## Table of electron affinity and minimum direct gap for films with (110) faces

Values of electron affinity and minimum direct gap are given for 7 films with (110) faces. All were calculated with rev-vdW-DF2 in VASP. The crystal structures were relaxed beforehand with r2SCAN.

<table>
<tr><th>crystal</th><th>crystal structure</th><th>film</th><th>electron affinity (eV)</th><th>minimum direct gap (eV)</th></tr>
<tr><td>BP(110)</td><td>zinc blende</td><td>20.8 Å</td><td>5.3</td><td>1.4</td></tr>
<tr><td>AgGaS2(110)</td><td>I-42d</td><td>10.0 Å</td><td>4.5</td><td>1.7</td></tr>
<tr><td>InAgSe2(110)</td><td>I-42d</td><td>4.3 Å</td><td>4.2</td><td>1.9</td></tr>
<tr><td>InSb(110)</td><td>zinc blende</td><td>11.5 Å</td><td>4.2</td><td>0.5</td></tr>
<tr><td>MgGeP2(110)</td><td>I-42d</td><td>4.1 Å</td><td>4.4</td><td>1.5</td></tr>
<tr><td>Zn3SO2(110)</td><td>Cmc2_1</td><td>15.3 Å</td><td>4.9</td><td>1.6</td></tr>
<tr><td>ThCl4(110)</td><td>I4_1/amd</td><td>17.9 Å</td><td>4.7</td><td>3.6</td></tr>
</table>

No clear relation between minimum direct gap and electron affinity is seen in this table.